**Bulk modulus and density across crystals that contain silver**

The following table collects calculated values of the bulk modulus and density for 13 crystals that contain silver. Each value was obtained with LDA, as implemented in VASP 6.6.1.

\begin{tabular}{lrrr}
\hline
crystal & structure & bulk modulus (GPa) & density (g/cm³) \\
\hline
LiAgS & Cmcm & 24.7 & 4.761 \\
Ag2Se & Cmcm & 36.1 & 7.852 \\
GaInAg2Te4 & I-4 & 52.0 & 6.205 \\
LiAg2 & P2/m & 69.1 & 8.198 \\
AgSn2 & fluorite & 73.6 & 7.917 \\
Ag2Se & Cmce & 82.3 & 8.653 \\
LiAlAg2 & Heusler & 96.3 & 7.068 \\
CdAg & CsCl type & 113.8 & 10.459 \\
MnAg & CsCl type & 118.3 & 9.052 \\
Ag3Hg & Cu3Au type & 127.7 & 12.784 \\
Al5AgWMo & P4/mmm & 161.0 & 7.260 \\
Ni2AgSn & Heusler & 175.2 & 10.414 \\
AgAuPd2 & Heusler & 189.2 & 14.048 \\
\hline
\end{tabular}

A higher density usually goes together with a higher bulk modulus in this table. Ag2Se (Cmce) and Al5AgWMo run against this tendency. Ag2Se (Cmce) has the higher density (8.653 g/cm³ against 7.260 g/cm³), yet its bulk modulus is lower (82.3 GPa against 161.0 GPa). The density ranges from 4.761 g/cm³ for LiAgS to 14.048 g/cm³ for AgAuPd2. The 3 crystals that contain lithium have a mean density of 6.676 g/cm³. For the others, the mean is 9.464 g/cm³.